Elastic constant C12, lattice parameter a and elastic constant C11 in crystals of space group P3m1 that contain nitrogen, calculated values

Values of elastic constant C12, lattice parameter a and elastic constant C11 for 12 crystals of space group P3m1 that contain nitrogen. They were calculated in UPET with PET-OMAD-S.

```
crystal    C12 (GPa)  a (Å)  C11 (GPa)
TaW2MoN4       192.0  2.973        298
Sc2AlInN4      114.7  3.416        227
Ga6AsPN4        83.6  3.384        187
Ga3AlN4        132.1  3.165        342
HfMo2CN2       187.4  3.078        461
CdSiN2         101.9  3.111        232
TaWMo3N5       202.2  2.870        515
Hf2NbCN2       139.0  3.187        456
HfTiVN3        146.7  3.059        427
AlGa4InN6      116.3  3.224        297
HfTi2TaN4      163.2  2.975        486
GaIn2SbN2       69.8  3.304        135
```

The elastic constant C12 follows the elastic constant C11 in most cases. A higher elastic constant C11 tends to mean a higher elastic constant C12. Hf2NbCN2 goes against this: its elastic constant C11 is higher than that of TaW2MoN4 (456 GPa against 298 GPa), yet its elastic constant C12 is lower (139.0 GPa against 192.0 GPa). Compare TaW2MoN4 with AlGa4InN6. Elastic constant C11: 298 GPa and 297 GPa, nearly the same. Elastic constant C12: 192.0 GPa and 116.3 GPa, clearly different.